Calculated volume per atom and density for crystals of three elements

Using the unnamed code and the PBE method, we computed the volume per atom and density for 11 crystals of three elements, and the table gathers them in one place. Only the mean atomic mass does not come from the calculations, since it is determined by the formula.

| crystal | volume per atom (Å³) | mean atomic mass (u) | density (g/cm³) |
|---|---|---|---|
| Sc3Al5N8 (Cm) | 12.0 | 23.86 | 3.3 |
| AlSi2N (P3m1) | 15.4 | 24.29 | 2.6 |
| Mg2GeN2 (Immm) | 11.9 | 29.85 | 4.2 |
| Al3Ga4N7 (P1) | 12.5 | 32.71 | 4.3 |
| RuH2Cl (P4/nmm) | 18.0 | 34.63 | 3.2 |
| BaTiO3 (Cm) | 13.3 | 46.64 | 5.8 |
| ScSbS3 (P6mm) | 29.3 | 52.58 | 3.0 |
| Sn2TeO3 (Amm2) | 17.6 | 68.84 | 6.5 |
| Cu6GeSb (P-6m2) | 15.1 | 71.96 | 7.9 |
| ZrHf2C3 (P-6m2) | 15.6 | 80.71 | 8.6 |
| YTl3Pb (Pm-3m) | 39.3 | 181.85 | 7.7 |

Of all the crystals in the table, YTl3Pb has the largest volume per atom, at 39.3 Å³, and Mg2GeN2 has the smallest, at 11.9 Å³. As a rule of thumb, the volume per atom follows the mean atomic mass here. A crystal whose mean atomic mass is higher mostly has a volume per atom that is larger. One exception is Cu6GeSb. Its mean atomic mass of 71.96 u is higher than the 34.63 u of RuH2Cl, but its volume per atom, at 15.1 Å³, is smaller than that of RuH2Cl, at 18.0 Å³.